UPET 0.3.1 was used to calculate maximum shift of a host atom, outward shift of the neighbours and defect formation energy at the PET-OMat-S level for 9 silicon vacancies in crystals that contain germanium, and the table reports the values obtained.

```
crystal      crystal structure                                                           defect  max. shift of a host atom (Å)  mean outward shift of neighbours (Å)  defect formation energy (eV)
Si4GeSn2C5                  Pm                       Si vacancy (site 4 of 4), cell of 23 atoms                          0.416                                   0.3                           6.2
Si5Ge2                     R3m                      Si vacancy (site 4 of 10), cell of 41 atoms                          0.826                                  −0.4                           3.5
Si11Ge3                     Cm                      Si vacancy (site 9 of 11), cell of 55 atoms                          0.375                                  −0.3                           3.1
Si6Ge3Sn                   R3m                       Si vacancy (site 4 of 6), cell of 29 atoms                          0.276                                  −0.2                           2.8
Ta2W3Si5Ge5                 Cm  Si vacancy (next to 1 Ge, 4 Si, 4 Ta and 1 W), cell of 44 atoms                          0.107                                   0.0                           2.5
SiGe2                     P3m1                       Si vacancy (site 2 of 4), cell of 35 atoms                          0.566                                  −0.3                           2.4
Ti8Si7Ge                  Pmmm                       Si vacancy (site 1 of 5), cell of 31 atoms                          0.072                                   0.0                           2.0
Si7GeSn4                    Pm                       Si vacancy (site 5 of 7), cell of 23 atoms                          0.562                                  −0.4                           1.8
SiGe3Sn2                  P3m1                      Si vacancy (next to 4 Sn), cell of 35 atoms                          0.525                                  −0.4                           1.3
```

On the whole, maximum shift of a host atom decreases as outward shift of the neighbours increases. Entries with a larger outward shift of the neighbours mostly show a smaller maximum shift of a host atom. The Si vacancy in Si4GeSn2C5 and the Si vacancy in Si6Ge3Sn deviate from this tendency. The Si vacancy in Si4GeSn2C5 has the larger outward shift of the neighbours of the two (0.3 Å against −0.2 Å), yet its maximum shift of a host atom is larger than that of the Si vacancy in Si6Ge3Sn (0.416 Å against 0.276 Å). The comparison of the Si vacancy in SiGe2 with the Si vacancy in SiGe3Sn2 gives a further deviation. Although the outward shift of the neighbours of the Si vacancy in SiGe2 is larger (−0.3 Å against −0.4 Å), the maximum shift of a host atom of the Si vacancy in SiGe2 is larger (0.566 Å against 0.525 Å). The largest value of maximum shift of a host atom is found for the Si vacancy in Si5Ge2, the smallest for the Si vacancy in Ti8Si7Ge. The two values are 0.826 Å and 0.072 Å. The defects are neutral. Their energies refer to atoms exchanged with the pure elements.